GPAW 26.7.0 calculations at the PBE+D3(BJ) level supplied the formation energy and band gap of the 9 crystals that contain sodium collected here.

| crystal | formation energy (eV/atom) | band gap (eV) |
|---|---|---|
| K2Na2Br2O (I4/mmm) | -1.54 | 1.2 |
| NaInCl4 (C2/m) | -1.49 | 3.2 |
| Na2Tl2Br2O (I4/mmm) | -1.05 | 0.6 |
| Na2Al2Se3S (P3m1) | -0.87 | 0.0 |
| NaS2 (I-42d) | -0.74 | 1.9 |
| NaGaTeSe (P3m1) | -0.20 | 0.0 |
| NaGaTeSe (P6_3mc) | -0.16 | 0.0 |
| Na2Ga2Se3S (P3m1) | -0.13 | 0.0 |
| NaS2 (P6_3/mmc) | 0.07 | 0.0 |

No other crystal in the table reaches the formation energy of NaS2 (P6_3/mmc), 0.07 eV/atom, and none falls below that of K2Na2Br2O, -1.54 eV/atom. Crystals with a larger band gap tend to have a lower formation energy. One pair that goes against it is NaS2 (I-42d) and Na2Tl2Br2O. Although NaS2 (I-42d) has the larger band gap, 1.9 eV compared with 0.6 eV, its formation energy of -0.74 eV/atom is higher than the -1.05 eV/atom of Na2Tl2Br2O. The 3 crystals that contain gallium have a mean formation energy of -0.16 eV/atom, against -0.94 eV/atom for the rest.